### Computed band gaps: crystals that contain zinc

For this exercise we took 10 crystals that contain zinc and calculated their band gaps with optB86b-vdW, using VASP. The results are in the table. We did not relax the structures in this step. They had already been relaxed with PBE+D3(BJ). The mean atomic mass in the table was not a result of the calculations. It followed directly from the chemical formula.

| crystal | structure | mean atomic mass (u) | band gap (eV) |
|---|---|---|---|
| ZnGeBr6 | R3 | 77.2 | 1.3 |
| ZnHgSn2O4 | P4/nmm | 70.9 | 0.0 |
| ZnCdSn2O4 | P4/nmm | 59.9 | 1.0 |
| ZnCd2Cl6 | C2/m | 55.9 | 3.5 |
| ZnCuSn2O4 | P4/nmm | 53.8 | 0.0 |
| ZnCdCl4 | C2/m | 53.3 | 3.6 |
| ZnWO4 | C2/c | 52.2 | 3.3 |
| MgZnSn2O4 | P4/nmm | 48.9 | 1.4 |
| Mg2ZnCdCl8 | P-1 | 42.5 | 4.1 |
| MgZnCl4 | C2/m | 38.6 | 4.3 |

We compared ZnCuSn2O4 and ZnCdCl4, which had nearly the same mean atomic mass: 53.8 u and 53.3 u. Their band gap came out clearly different, at 0.0 eV and 3.6 eV. Next we compared the mean atomic mass with the band gap. Crystals with a higher mean atomic mass mostly had a smaller band gap, though not in every case. The trend did not hold for every pair. ZnGeBr6 had the higher mean atomic mass (77.2 u against 53.8 u), yet its band gap (1.3 eV) was larger than that of ZnCuSn2O4 (0.0 eV). ZnCd2Cl6 was also an exception: its mean atomic mass was higher than that of MgZnSn2O4 (55.9 u against 48.9 u), yet its band gap was larger (3.5 eV against 1.4 eV). The 4 crystals that contain tin had a mean band gap of 0.6 eV. For the other crystals the mean was 3.4 eV.